I calculated the maximum shift of a host atom, density of states near the Fermi level and defect formation energy for 18 point defects in crystals that contain molybdenum with PBE+D3(BJ), using the unnamed code, and list the results below.

```
crystal     crystal structure                                                                defect  max. shift of a host atom (Å)  DOS within 0.4 eV of the Fermi level (states/eV per atom)  defect formation energy (eV)
NbMoS4                  P-6m2                                     Mo interstitial, cell of 25 atoms                            3.0                                                      0.364                          -0.4
TaMoSe2S2               P-6m2                                     Cu interstitial, cell of 25 atoms                            0.2                                                      0.268                           0.1
W3MoTe4S4                  Pm                                      H interstitial, cell of 25 atoms                            0.2                                                      0.306                           0.7
ReW2MoS8                 Pmm2                                     Mo interstitial, cell of 25 atoms                            1.2                                                      0.309                           1.8
VMoS4                   P-6m2                             S vacancy (next to 3 V), cell of 23 atoms                            0.5                                                      0.240                           2.0
W2Mo2Te7Se                 Pm            Te-on-W antisite (next to 2 Mo and 6 Te), cell of 24 atoms                            0.6                                                      0.382                           2.1
WMoTe4                 P2_1/m                                          Mo vacancy, cell of 23 atoms                            0.6                                                      0.439                           2.2
MoTe2                  P2_1/m                            Te vacancy (site 1 of 4), cell of 23 atoms                            0.3                                                      0.447                           2.7
VMoTe2S2                 P3m1                                           V vacancy, cell of 23 atoms                            0.2                                                      0.343                           2.9
Ta2WMoS8                   Cm                             S vacancy (site 7 of 8), cell of 23 atoms                            0.1                                                      0.445                           3.3
TaMo3Se2S6               Imm2                            S vacancy (next to 3 Mo), cell of 23 atoms                            0.0                                                      0.307                           3.5
NbMoSe2S2                P3m1                            S vacancy (next to 3 Mo), cell of 23 atoms                            0.1                                                      0.471                           3.6
TiTaMo2S8                Pmm2                      S-on-Mo antisite (site 1 of 2), cell of 24 atoms                            0.2                                                      0.459                           4.0
TaMoSeS3                 P3m1                                          Ta vacancy, cell of 23 atoms                            0.5                                                      0.203                           4.1
TiReMo2S8                Pmm2                      S-on-Mo antisite (site 2 of 2), cell of 24 atoms                            0.1                                                      0.388                           4.3
TaMoSe4                 P-6m2                                          Mo vacancy, cell of 23 atoms                            0.1                                                      0.681                           5.1
TaMoS4                  P-6m2  Ta vacancy, +1% biaxial strain in the (0001) plane, cell of 23 atoms                            0.1                                                      0.295                           5.6
TaMoTeS3                 P3m1                                          Ta vacancy, cell of 23 atoms                            0.1                                                      0.387                           5.7
```

As a rule, a higher defect formation energy goes with a smaller maximum shift of a host atom here, with some exceptions. The tendency does not hold for the Mo vacancy in WMoTe4 and the Cu interstitial in TaMoSe2S2. Although the Mo vacancy in WMoTe4 has the higher defect formation energy, 2.2 eV compared with 0.1 eV, its maximum shift of a host atom of 0.6 Å is larger than the 0.2 Å of the Cu interstitial in TaMoSe2S2.

The Ta vacancy in TaMoSeS3 and the H interstitial in W3MoTe4S4 likewise go against the tendency. Although the Ta vacancy in TaMoSeS3 has the higher defect formation energy of the two, at 4.1 eV versus 0.7 eV for the H interstitial in W3MoTe4S4, its maximum shift of a host atom of 0.5 Å is larger than that of the H interstitial in W3MoTe4S4, which is 0.2 Å. Mean defect formation energy: 3.9 eV for the 8 crystals that contain tantalum, 2.2 eV for the rest. The defects are neutral, and their energies are for atoms exchanged with the pure elements.